## Calculated band gaps of crystals that contain oxygen

Calculations with r2SCAN in VASP supply the band gaps of the 11 crystals that contain oxygen gathered in the following table. Before these calculations, the structures were relaxed with another method, PBE. Only the mean atomic mass was not calculated, since it follows directly from the formula.

| crystal | structure | mean atomic mass (u) | band gap (eV) |
|---|---|---|---|
| Tl2CO | P3m1 | 109.2 | 0.00 |
| Rb3K3Ag2O2 | P-4m2 | 62.1 | 0.40 |
| LaScTa2O8 | P2 | 56.1 | 4.39 |
| Sr3HfMoO7 | I4mm | 54.1 | 0.00 |
| LaLuSc2O6 | I-42m | 50.0 | 3.90 |
| ZnSnO3 | R3c | 46.4 | 1.59 |
| ScNbO4 | P-4m2 | 33.6 | 2.27 |
| VMnO3 | R-3 | 30.8 | 0.43 |
| Ti3NbO8 | P2/m | 30.4 | 0.00 |
| ScNbSi2O8 | I-4m2 | 26.8 | 3.27 |
| MnAl3O6 | R3 | 23.2 | 0.00 |

For the 4 crystals that contain scandium, the band gap averages 3.46 eV, whereas the other crystals average 0.35 eV. No clear connection between the mean atomic mass and the band gap appears in these data.